For 20 crystals that contain sodium, the table shows the band gaps. These were obtained from r2SCAN calculations in VASP 6.6.1. The structures used here come from an earlier relaxation with PBE. Unlike the other columns, the mean atomic mass comes from the formula alone.

| crystal | structure | band gap (eV) | mean atomic mass (u) |
|---|---|---|---|
| NaTiS2 | R-3m | 0.00 | 33.74 |
| NaInSe | P4/mmm | 0.00 | 72.26 |
| NaAgO | half-Heusler | 0.00 | 48.95 |
| NaHg | Cmcm | 0.00 | 111.79 |
| Na2LiSbO4 | P-6m2 | 0.00 | 29.83 |
| Na2CdPb | F-43m | 0.00 | 91.40 |
| Na8Al3InPb4 | P-6m2 | 0.00 | 75.53 |
| NaPb2S6I | Fm-3m | 0.00 | 75.66 |
| Na3AsP2H18 | P-3m1 | 0.33 | 9.33 |
| RbNaSn2I6 | P4/mmm | 0.57 | 110.73 |
| NaNbSb2O6 | P4mm | 0.99 | 45.54 |
| NaCuCl2 | P3m1 | 1.31 | 39.36 |
| NaBiSe2 | R-3m | 1.44 | 97.48 |
| NaBiSe2 | Fd-3m | 1.73 | 97.48 |
| NaNbBi2O6 | P4mm | 1.78 | 62.98 |
| Na2TaNbO6 | P4mm | 2.37 | 41.58 |
| Na2Hf2O5 | P4/mmm | 2.47 | 53.66 |
| NaNbO3 | R3m | 2.82 | 32.78 |
| NaLaHf2O6 | Fm-3m | 3.23 | 61.49 |
| RbNaTiF6 | F-43m | 5.34 | 30.03 |

Na2LiSbO4 and RbNaTiF6 have nearly the same mean atomic mass, 29.83 u and 30.03 u. Their band gap differs clearly, 0.00 eV against 5.34 eV. Knowing the mean atomic mass of a crystal here says little about its band gap. Among the crystals, 3 contain lead. Their mean band gap is 0.00 eV, against 1.43 eV for the rest.